Listed below are the gap between filled and empty levels, distance to the site's neighbours and change in volume per atom of 10 point defects in crystals that contain oxygen. All values were calculated with PBEsol in the unnamed code.

```
crystal,crystal structure,defect,gap between filled and empty levels (eV),mean distance to neighbours (Å),change in volume (%)
CaLi2SiO4,I-42m,"Ge-doped, cell of 32 atoms",4.9,1.762,1.53
LiTaO3,R3c,"Na-doped, cell of 40 atoms",3.7,2.318,2.07
Mg2V2O7,C2/m,"F-doped, cell of 33 atoms",0.1,1.948,0.64
Zr3TiO8,P-43m,"Bi-doped, cell of 48 atoms",0.3,2.101,1.98
GeO2,P3_221,5.56% F,0.0,1.936,2.84
BaLa2PdO5,P4/mbm,"In-doped, cell of 36 atoms",0.0,2.080,1.91
LiO,P6_3/mmc,2.78% As,0.0,1.852,4.18
BeO,wurtzite,"H-doped, cell of 72 atoms",1.0,1.765,0.40
Ba2ZrO4,I4/mmm,"Ta-doped, cell of 35 atoms",0.0,2.014,-0.92
MgAl2O4,Cmcm,"P-doped, cell of 70 atoms",0.9,2.252,2.93
```

No clear relation between change in volume per atom and gap between filled and empty levels appears in these data. The mean gap between filled and empty levels is 2.9 eV for the 3 crystals that contain lithium and 0.3 eV for the others.